The table below lists the work function, mean nearest-neighbour distance and surface energy of 10 films with (001) faces, all calculated with PBEsol in VASP.

| crystal | crystal structure | film | work function (eV) | mean nearest-neighbour distance (Å) | surface energy (J/m²) |
|---|---|---|---|---|---|
| Pd(001) | fcc | 5.9 Å | 5.24 | 2.71 | 1.93 |
| InP(001) | rock salt | 13.6 Å | 4.64 | 2.70 | 0.50 |
| Ag2Au3(001) | Immm | 7.2 Å | 4.40 | 2.81 | 1.17 |
| In3Ru(001) | P4_2/mnm | 10.8 Å | 4.28 | 2.66 | 1.49 |
| In(001) | I4/mmm | 13.6 Å | 4.11 | 3.27 | 0.47 |
| TaB(001) | Cmcm | 6.3 Å | 3.76 | 2.05 | 3.83 |
| ZrSi2(001) | Fddd | 4.5 Å | 3.69 | 2.51 | 1.84 |
| Zr2TaC3(001) | I4/mmm | 13.8 Å | 3.38 | 2.21 | 1.71 |
| HfN(001) | rock salt | 13.6 Å | 2.34 | 2.20 | 1.71 |
| ZrN(001) | rock salt | 9.1 Å | 2.20 | 2.20 | 1.66 |

Looking down the column, Pd(001) has the largest work function in the table (5.24 eV), while ZrN(001) has the smallest (2.20 eV). As a general pattern, the mean nearest-neighbour distance tends to be larger where the work function is larger. Some crystals may not follow it. Looking closely, InP(001) and In(001) do not fit the pattern. The work function is 4.64 eV for InP(001) and 4.11 eV for In(001), while the mean nearest-neighbour distance is 2.70 Å for InP(001) and 3.27 Å for In(001), so the mean nearest-neighbour distance of InP(001) is smaller. A second exception appears when we compare TaB(001) with Zr2TaC3(001). Of the two, TaB(001) has the larger work function (3.76 eV against 3.38 eV), yet its mean nearest-neighbour distance is smaller than that of Zr2TaC3(001) (2.05 Å against 2.21 Å). Here is another way to group the data. Taking only the 3 crystals that contain zirconium, the mean work function is 3.09 eV. All the others give 4.11 eV.